For 9 crystals of four elements, the table gives elastic constants C12 as calculated with PET-OMAD-S+D3(BJ) in UPET. Only the formula is needed for the mean atomic mass, so this column is not a calculated result.

\begin{tabular}{lrrr}
\hline
crystal & structure & C12 (GPa) & mean atomic mass (u) \\
\hline
B5SbAs2P2 & I-4m2 & 45.06 & 39 \\
YSc2InN4 & P4mm & 91.26 & 44 \\
NaVSeS & P-6m2 & 48.23 & 46 \\
YGaIn4N6 & P-3m1 & 144.38 & 58 \\
NaSrIn3P4 & P-43m & 41.76 & 64 \\
NaTaSeS & P-6m2 & 59.23 & 79 \\
Ca3Ag3Sb2As & P-62m & 43.23 & 85 \\
Rb2LuAgI6 & Fm-3m & 17.56 & 122 \\
BiSbTe2Se & R3m & 25.26 & 133 \\
\hline
\end{tabular}

The elastic constant C12 is highest for YGaIn4N6 (144.38 GPa) and lowest for Rb2LuAgI6 (17.56 GPa). In most cases, the mean atomic mass is lower where the elastic constant C12 is higher.

YGaIn4N6 runs against this: its elastic constant C12 is higher than that of B5SbAs2P2 (144.38 GPa against 45.06 GPa), yet its mean atomic mass, 58 u, is higher than the 39 u of B5SbAs2P2. The 3 crystals that contain indium have a mean elastic constant C12 of 92.47 GPa, the others one of 39.76 GPa.